Calculated Poisson's ratio, shear modulus, volume per atom and Debye temperature for crystals of 5 elements

Listed here are 10 crystals of 5 elements together with their Poisson's ratio, shear modulus, volume per atom and Debye temperature. The values come from MACE-MPA-0 calculations run in MACE 0.3.16.

| crystal | structure | Poisson's ratio | shear modulus (GPa) | volume per atom (Å³) | elastic Debye temperature (K) |
|---|---|---|---|---|---|
| Mg3Zn3TeSe3S2 | Pm | 0.33 | 19.15 | 25.19 | 254 |
| Cu2HgSiTe3Se | Cm | 0.32 | 19.17 | 27.66 | 195 |
| MgCdCu4Si2Se8 | Pm | 0.34 | 19.97 | 22.92 | 238 |
| Al2In2Sb2PN | P3m1 | 0.34 | 21.22 | 25.44 | 242 |
| Ba3GeSnB6O16 | P1 | 0.30 | 29.61 | 12.77 | 367 |
| SiGeSnPb2C3 | Pmm2 | 0.33 | 34.12 | 18.64 | 269 |
| SrLi8MgB4O12 | P2/m | 0.30 | 34.54 | 10.25 | 568 |
| ZnAl3GaCdO8 | R3m | 0.31 | 71.60 | 10.55 | 567 |
| ZrSi4GeSn2O16 | Fmmm | 0.27 | 114.93 | 10.11 | 716 |
| ScAl2CNO | R-3m | 0.24 | 118.25 | 11.27 | 860 |

Taking only the 5 crystals that contain oxygen, the Poisson's ratio averages 0.28. The remaining crystals average 0.33. On the whole, the Poisson's ratio and the Debye temperature move in opposite directions: a higher Poisson's ratio mostly goes with a lower Debye temperature. For Al2In2Sb2PN and Cu2HgSiTe3Se, the relation is reversed. The Poisson's ratio of Al2In2Sb2PN is higher (0.34 against 0.32), but its Debye temperature is higher (242 K against 195 K).